For 10 crystals of space group Pmm2, the table gives the minimum optical phonon frequency, maximum zone-centre phonon frequency without LO shift and volume per atom. These are calculated values, obtained with SevenNet-0 in SevenNet.

\begin{tabular}{lrrr}
\hline
crystal & min. optical phonon at Γ (cm⁻¹) & max. phonon at Γ, no LO shift (cm⁻¹) & volume per atom (Å³) \\
\hline
Ca2NbBiO6 & -152.5 & 778.02 & 16.96 \\
Ba2NbBiO6 & -144.0 & 727.79 & 18.32 \\
KLiMn2O4 & -91.5 & 563.40 & 12.65 \\
TiPbSeO2 & -86.2 & 812.65 & 18.42 \\
ScTaPb2O6 & -63.2 & 718.06 & 14.16 \\
In4Ni6AuPd & -46.4 & 244.43 & 16.65 \\
BaPd2BiSb & -35.1 & 155.48 & 26.24 \\
ZnBeHg2Te4 & 23.7 & 407.41 & 30.89 \\
BaSn2PbO6 & 39.6 & 631.88 & 14.54 \\
TaCrCN & 52.8 & 575.19 & 9.86 \\
\hline
\end{tabular}

The volume per atom and the minimum optical phonon frequency do not appear to be related in any clear way here. The volume per atom is largest for ZnBeHg2Te4, at 30.89 Å³, and smallest for TaCrCN, at 9.86 Å³. The volume per atom hardly differs between Ca2NbBiO6 (16.96 Å³) and In4Ni6AuPd (16.65 Å³). Their minimum optical phonon frequencies, however, are quite different, -152.5 cm⁻¹ against -46.4 cm⁻¹.

Newcomers sometimes take the negative values in a phonon table at face value. They are imaginary frequencies, and they tell us that the structure cannot be stable in this form.